# Calculated band gap, electron affinity and surface energy of films that contain oxygen

The following table gives the band gap, electron affinity and surface energy of 11 films that contain oxygen, as calculated with r2SCAN in the unnamed plane-wave code.

```
crystal,crystal structure,film,band gap (eV),electron affinity (eV),surface energy (J/m²)
TiO2(110),rutile,6.5 Å,2.8,5.004,0.51
ZnO(100),P4_2/mnm,11.0 Å,1.4,4.336,0.77
Sr2Ca2BiSbO(100),I4mm,4.8 Å,0.8,2.322,0.79
ThTi2O6(010),C2/m,3.8 Å,3.8,3.444,0.88
MgZn4O5(110),I4/mmm,6.4 Å,1.7,3.412,0.89
LaSbO4(010),Pbcn,6.5 Å,3.5,2.115,1.03
GeO2(100),rutile,13.3 Å,2.8,5.921,1.19
CaO2(010),C2/c,5.3 Å,2.1,1.079,1.51
Ga2O3(010),Pbcn,5.0 Å,1.8,4.967,1.62
SnO2(001),Pbcn,10.5 Å,1.1,6.396,1.73
SiO2(001),rutile,8.0 Å,3.4,3.657,2.81
```

The electron affinity did not follow the band gap in any recognizable way among these crystals. The electron affinity ranged from 1.079 eV for CaO2(010) to 6.396 eV for SnO2(001).